## Minimum direct gap, electron affinity and ionisation energy computed for a set of films that contain oxygen

The table lists 12 films that contain oxygen with their minimum direct gap, electron affinity and ionisation energy. We calculated these values with PBE0@PBE, using GPAW. Structural relaxation preceded these calculations and used PBE.

| crystal | crystal structure | film | minimum direct gap (eV) | electron affinity (eV) | ionisation energy (eV) |
|---|---|---|---|---|---|
| Cs2O(11-20) | R-3m | 6.4 Å | 2.58 | 1.125 | 3.7 |
| LaLuO3(11-20) | P3m1 | 3.8 Å | 5.35 | 1.027 | 6.2 |
| SrCO3(110) | Pnma | 5.6 Å | 6.00 | 1.661 | 7.7 |
| NbSi2BiO8(100) | I-4m2 | 3.4 Å | 3.80 | 4.041 | 7.8 |
| YAlO3(11-20) | R-3c | 10.6 Å | 6.41 | 1.751 | 8.1 |
| Al2O3(100) | C2/m | 17.4 Å | 7.00 | 1.829 | 8.6 |
| HfO2(100) | Pca2_1 | 7.9 Å | 6.62 | 2.091 | 8.7 |
| SrMoO4(001) | I4_1/a | 12.2 Å | 6.21 | 2.571 | 8.8 |
| SiO2(100) | P4_12_12 | 10.2 Å | 4.92 | 3.946 | 8.9 |
| AlNO4(100) | I-4 | 9.2 Å | 5.66 | 3.598 | 9.2 |
| ZrGeO4(001) | I4_1/a | 8.0 Å | 6.36 | 2.934 | 9.2 |
| GeSnO4(100) | Cmmm | 16.3 Å | 2.77 | 6.876 | 9.6 |

We observe a positive trend between the electron affinity and the ionisation energy. Exceptions may occur. Compare NbSi2BiO8(100) with SrMoO4(001). The electron affinity is larger for NbSi2BiO8(100) (4.041 eV against 2.571 eV). The ionisation energy is lower for NbSi2BiO8(100) (7.8 eV against 8.8 eV).